# Table: density of states near the Fermi level and work function of films that contain palladium

This entry records the density of states near the Fermi level and work function of 11 films that contain palladium. The values came from PBEsol calculations run in VASP. Geometry: relaxed with PBE prior to the calculations recorded here.

```
crystal          crystal structure    film  DOS within 0.2 eV of the Fermi level (states/eV per atom)  work function (eV)
PdIr(110)                   P4/mmm   7.8 Å                                                       1.43                5.36
PdPtSi(110)           half-Heusler   8.1 Å                                                       0.47                5.08
PdIrGe(100)                 P4/nmm   3.9 Å                                                       0.94                5.06
PdIr2(100)                  I4/mmm   4.1 Å                                                       1.88                5.02
PdPtSi2(010)                Pmc2_1  12.2 Å                                                       0.45                4.85
NiPd2RuGe2(001)              P-4m2   6.5 Å                                                       1.20                4.76
NiPdSi(110)           half-Heusler   5.9 Å                                                       0.33                4.76
NiPd2IrGe2(001)              P-4m2   6.4 Å                                                       0.71                4.74
MnAlNiPd(110)                 P4mm   8.3 Å                                                       0.47                4.67
Pd2PbAs2(100)               P4/nmm   8.8 Å                                                       0.55                4.67
FeCoPd(100)                   I4mm   4.3 Å                                                       0.99                4.39
```

The density of states near the Fermi level and the work function did not follow each other in any clear way here.